**Sheets that contain tellurium, calculated effective electron mass and energy above the bulk**

Values of effective electron mass and energy above the bulk for 6 sheets that contain tellurium are given below. They were calculated with VASP at the rVV10 level.

| crystal | form | electron mass (mₑ) | energy above the bulk (J/m²) |
|---|---|---|---|
| Bi2Te3 | 3 layers | 0.1 | 0.41 |
| MoTeS | 3 layers | 0.7 | 0.46 |
| WTe2 | single layer | 0.3 | 0.45 |
| SnBiSbTe4 | single layer | 0.1 | 0.43 |
| PdPtTe4O10 | 2 layers | 1.0 | 0.92 |
| YSiTe3 | 3 layers | 0.3 | 0.34 |

Crystals with a larger effective electron mass mostly have a higher energy above the bulk as well. YSiTe3 and SnBiSbTe4 go against this tendency. YSiTe3 has the larger effective electron mass of the two (0.3 mₑ against 0.1 mₑ). Yet its energy above the bulk is lower: 0.34 J/m² against 0.43 J/m². PdPtTe4O10 has the highest energy above the bulk in the table, at 0.92 J/m². YSiTe3 has the lowest, at 0.34 J/m².